# Calculated minimum direct gap and effective electron mass for crystals that contain silver

Calculated minimum direct gap and effective electron mass for 9 crystals that contain silver (PBEsol, GPAW). These calculations use geometries relaxed earlier with PBE. The mean atomic mass is not a calculated result but follows from the formula.

```json
[
  {"crystal": "Cs2YAgCl6", "structure": "Fm-3m", "mean atomic mass (u)": 67.53, "minimum direct gap (eV)": 4.0, "electron mass (mₑ)": 0.391},
  {"crystal": "Li2AgBr3", "structure": "C2/m", "mean atomic mass (u)": 60.24, "minimum direct gap (eV)": 2.6, "electron mass (mₑ)": 0.307},
  {"crystal": "Ti2AgSbO6", "structure": "R3", "mean atomic mass (u)": 42.14, "minimum direct gap (eV)": 2.5, "electron mass (mₑ)": 1.258},
  {"crystal": "AgBS2", "structure": "I-42d", "mean atomic mass (u)": 45.70, "minimum direct gap (eV)": 2.1, "electron mass (mₑ)": 0.372},
  {"crystal": "TaNbAg2O6", "structure": "R3", "mean atomic mass (u)": 58.56, "minimum direct gap (eV)": 2.0, "electron mass (mₑ)": 0.832},
  {"crystal": "BaZrAg2Te4", "structure": "Cmm2", "mean atomic mass (u)": 119.34, "minimum direct gap (eV)": 1.5, "electron mass (mₑ)": 0.461},
  {"crystal": "CsAg3O2", "structure": "P-3m1", "mean atomic mass (u)": 81.42, "minimum direct gap (eV)": 1.4, "electron mass (mₑ)": 1.361},
  {"crystal": "InAgMo2O8", "structure": "I-4", "mean atomic mass (u)": 45.22, "minimum direct gap (eV)": 0.8, "electron mass (mₑ)": 0.961},
  {"crystal": "ZnAg2SiSe4", "structure": "I-4", "mean atomic mass (u)": 78.14, "minimum direct gap (eV)": 0.7, "electron mass (mₑ)": 0.085}
]
```

No clear trend links the effective electron mass to the mean atomic mass here. Averaged over the 4 crystals that contain oxygen, the effective electron mass is 1.103 mₑ. The remaining crystals average 0.323 mₑ. For AgBS2 and InAgMo2O8 the mean atomic mass is almost equal (45.70 u, 45.22 u), while the effective electron mass is 0.372 mₑ for the first and 0.961 mₑ for the second.